The table below collects the calculated maximum shift of a host atom and defect formation energy of 9 cadmium interstitials, obtained with PET-MAD-S 1.6 in UPET.

\begin{tabular}{lrrrr}
\hline
crystal & crystal structure & defect & max. shift of a host atom (Å) & defect formation energy (eV) \\
\hline
CdAuSb & half-Heusler & Cd interstitial, cell of 25 atoms & 0.13 & 1.63 \\
Cd2SeS & P3m1 & Cd interstitial, cell of 37 atoms & 0.17 & 1.80 \\
CdTe & zinc blende & Cd interstitial, cell of 33 atoms & 0.18 & 2.83 \\
Cd2AsP3 & C2 & Cd interstitial, cell of 25 atoms & 0.20 & 0.95 \\
CdHgSeS & R3m & Cd interstitial, cell of 29 atoms & 1.20 & 1.19 \\
Sc6InCd & P-6m2 & Cd interstitial, cell of 25 atoms & 1.68 & 2.18 \\
CdZnS2 & R3m & Cd interstitial, cell of 29 atoms & 2.84 & 2.80 \\
CdHg3Se4 & P-42m & Cd interstitial, −0.5\% biaxial strain in the (001) plane, cell of 33 atoms & 3.23 & 0.63 \\
Mg5ZnCdSe7 & Imm2 & Cd interstitial, cell of 29 atoms & 3.25 & 2.05 \\
\hline
\end{tabular}

Here the defect formation energy and the maximum shift of a host atom appear to vary independently of each other. With 2.83 eV, the Cd interstitial in CdTe has the highest defect formation energy in the table, and the Cd interstitial in CdHg3Se4 has the lowest, at 0.63 eV.

Only neutral defects are treated, and their energies are for atoms exchanged with the pure elements.